Maximum zone-centre phonon frequency without LO shift, density and elastic constant C13 of crystals that contain silver

Below are 19 crystals that contain silver with their maximum zone-centre phonon frequency without LO shift, density and elastic constant C13, each calculated with PET-OMat-S using UPET.

| crystal | max. phonon at Γ, no LO shift (cm⁻¹) | density (g/cm³) | C13 (GPa) |
|---|---|---|---|
| TiAgRu2 (I-4m2) | 212.87 | 9.916 | 160 |
| Ag2PtIr3 (P4mm) | 192.96 | 17.462 | 135 |
| Al3NiAgIr (P4mm) | 372.16 | 8.617 | 118 |
| Nb2Cu3Ag (R-3m) | 322.82 | 8.955 | 111 |
| Ag5Au4 (I4/mmm) | 141.03 | 13.739 | 98 |
| Ni4CuAgSn2 (R3m) | 214.21 | 9.410 | 97 |
| Al3NiAg2 (P4/mmm) | 308.70 | 6.515 | 91 |
| Ag2AuPd (P-6m2) | 178.54 | 12.565 | 82 |
| InAgO2 (R-3m) | 563.61 | 6.873 | 72 |
| Ag2AuPdSn2 (P4/nmm) | 162.49 | 10.414 | 66 |
| Ni2Cu3Ag3 (P-6m2) | 266.16 | 8.914 | 60 |
| CrAgSe2 (R-3m) | 233.55 | 6.537 | 49 |
| FeAgC2O6 (R-3) | 1353.86 | 4.163 | 48 |
| AgPO3 (R-3) | 843.84 | 5.663 | 48 |
| MgAg2SiTe4 (I-4) | 327.38 | 5.052 | 33 |
| Li4In2CoAg (R3m) | 369.82 | 5.396 | 24 |
| Na3Ag3As2 (R-3m) | 241.84 | 4.709 | 20 |
| Li6ZnAg (R-3m) | 361.34 | 2.687 | 12 |
| Ba3AgN (P6_3/mmc) | 409.36 | 4.868 | 4 |

The maximum zone-centre phonon frequency without LO shift ranges from 141.03 cm⁻¹ for Ag5Au4 to 1353.86 cm⁻¹ for FeAgC2O6. Density and maximum zone-centre phonon frequency without LO shift mostly move in opposite directions here.

Compare Al3NiAgIr and Na3Ag3As2: the density is 8.617 g/cm³ against 4.709 g/cm³, the maximum zone-centre phonon frequency without LO shift 372.16 cm⁻¹ against 241.84 cm⁻¹, so Al3NiAgIr combines a higher density with a maximum zone-centre phonon frequency without LO shift that is higher. The maximum zone-centre phonon frequency without LO shift averages 920.44 cm⁻¹ over the 3 crystals that contain oxygen and 269.70 cm⁻¹ over all others.